# Crystals of space group Cm: formation energies

We calculate the formation energies of 8 crystals of space group Cm with PBE+D3(BJ) in GPAW 26.7.0 and collect the values in the table below. The mean atomic mass is not a result of the calculations but follows from the formula.

| crystal | formation energy (eV/atom) | mean atomic mass (u) |
|---|---|---|
| Pt4TeSe7 | -0.37 | 121.73 |
| Bi4TeSe3S2 | -0.36 | 126.46 |
| In2BiSbTe6 | -0.20 | 132.60 |
| Ta2PdP3F3 | -1.12 | 68.69 |
| Ga2Sb2Te3S3 | -0.32 | 86.19 |
| BiSb3Te4SeS | -0.23 | 119.57 |
| Nb2AsPS6 | -0.59 | 48.41 |
| Ga3Se2S | -0.62 | 66.53 |

The table shows a tendency for the mean atomic mass to increase with the formation energy. Ga2Sb2Te3S3 and Pt4TeSe7 go against this tendency: Ga2Sb2Te3S3 has the higher formation energy (-0.32 eV/atom against -0.37 eV/atom), yet its mean atomic mass is lower (86.19 u against 121.73 u).